Point defects in crystals that contain tungsten: distance to the site's neighbours and maximum atomic spin moment

This table collects calculated values for 6 point defects in crystals that contain tungsten. The properties shown are distance to the site's neighbours and maximum atomic spin moment, and every value comes from PBE calculations in Quantum ESPRESSO 7.5.

| crystal | crystal structure | defect | mean distance to neighbours (Å) | max. spin moment of an atom (μB) |
|---|---|---|---|---|
| WTe2 | – | 8.33% In, sheet | 2.960 | 0.1 |
| HfWO5 | Pmma | Nb-doped, cell of 28 atoms | 1.982 | 0.1 |
| W | bcc | 12.5% Co | 2.725 | 1.5 |
| Al5CuWMo | P4/mmm | Mn-doped, cell of 32 atoms | 2.663 | 1.8 |
| WO3 | ReO3 type | N-doped, cell of 32 atoms | 1.930 | 0.5 |
| WMoO6 | P4mm | 4.17% N | 1.805 | 0.4 |

Of all the crystals in the table, WTe2 with 8.33% In has the largest distance to the site's neighbours, at 2.960 Å, and WMoO6 with 4.17% N has the smallest distance to the site's neighbours, at 1.805 Å. In this table, the distance to the site's neighbours and the maximum atomic spin moment do not seem to be related in any clear way. The 3 crystals that contain oxygen have a mean distance to the site's neighbours of 1.906 Å, while the rest have a mean of 2.783 Å.